# Calculated degree of spin polarisation near the Fermi level and density of states near the Fermi level of crystals that contain cobalt

This table holds calculated degree of spin polarisation near the Fermi level and density of states near the Fermi level for 10 crystals that contain cobalt, obtained with optB86b-vdW in VASP. The geometries used here came from an earlier relaxation with PBEsol. The mean atomic mass was derived from the formula rather than computed.

| crystal | degree of spin polarisation (%) | mean atomic mass (u) | DOS within 0.2 eV of the Fermi level (states/eV per atom) |
|---|---|---|---|
| LaCo2As2 (I4/mmm) | 2 | 81.3 | 0.6 |
| CoRu2 (fluorite) | 16 | 87.0 | 1.5 |
| MnCoSeC (Pmn2_1) | 26 | 51.2 | 0.5 |
| MnFe3Co2 (P-3m1) | 26 | 56.7 | 1.0 |
| CaCoNiP2 (I-4m2) | 28 | 43.9 | 0.7 |
| FeCo2NiB2 (Fmm2) | 47 | 42.3 | 1.0 |
| FeCo3 (R-3m) | 47 | 58.2 | 1.2 |
| CsCoCuS2 (I-4m2) | 48 | 63.9 | 0.8 |
| FeCo (Cmmm) | 63 | 57.4 | 0.9 |
| Co2NiCu3 (P-3m1) | 75 | 61.2 | 1.0 |

The values showed no evident connection between mean atomic mass and degree of spin polarisation near the Fermi level. At the top of the range in degree of spin polarisation near the Fermi level stood Co2NiCu3 with 75 %, and at the bottom LaCo2As2 with 2 %. MnFe3Co2 and FeCo had nearly the same mean atomic mass, 56.7 u and 57.4 u, but clearly different degree of spin polarisation near the Fermi level: 26 % against 63 %. Whether all of these crystals can be made was not settled by the calculations, and some are known only on paper.